The following table gathers the electronic permittivity and minimum direct gap of 9 crystals of space group C2/m. All values come from calculations with r2SCAN+D3(BJ), carried out in the unnamed code. The crystal structures used here had been relaxed beforehand with r2SCAN.

```
crystal,electronic relative permittivity,minimum direct gap (eV)
ZrO2,4.009,5.188
Ba2LaTaO6,4.316,4.245
Ca2LaTaO6,4.120,4.157
ThTi2O6,5.052,3.697
TiO2,5.533,3.400
Nb2O5,4.718,3.350
Y2ScAg3O6,4.860,2.790
Y2ScCu3O6,4.918,2.769
Y2ScAu3O6,5.562,2.764
```

We can see a general tendency here: where the electronic permittivity is higher, the minimum direct gap is mostly smaller. The tendency does not hold for ThTi2O6 and Nb2O5. With a higher electronic permittivity (5.052 against 4.718), ThTi2O6 still has a larger minimum direct gap (3.697 eV against 3.350 eV).